Crystals of space group P4mm, calculated Poisson's ratio and Grüneisen parameter

Listed here are 7 crystals of space group P4mm and their Poisson's ratio and Grüneisen parameter, each value calculated by UPET 0.3.1 with PET-OMAD-S.

| crystal | Poisson's ratio | Grüneisen parameter at 300 K |
|---|---|---|
| Sr2H2BrCl | 0.2613 | 1.8 |
| PbTiO3 | 0.2619 | 0.1 |
| Al3NiRhRu | 0.2667 | 1.8 |
| Al3NiIrRu | 0.2672 | 1.9 |
| Al3CoNiRu | 0.2717 | 1.7 |
| Al3PtRhIr | 0.3335 | 2.2 |
| Al3NiPtRh | 0.3557 | 2.4 |

Poisson's ratio tends to be higher where Grüneisen parameter is larger. Sr2H2BrCl and Al3CoNiRu go against this: Sr2H2BrCl has the larger Grüneisen parameter (1.8 against 1.7) but the lower Poisson's ratio (0.2613 against 0.2717). Poisson's ratio is highest for Al3NiPtRh (0.3557) and lowest for Sr2H2BrCl (0.2613). For the 3 crystals that contain rhodium, mean Poisson's ratio is 0.3186. For all others it is 0.2655.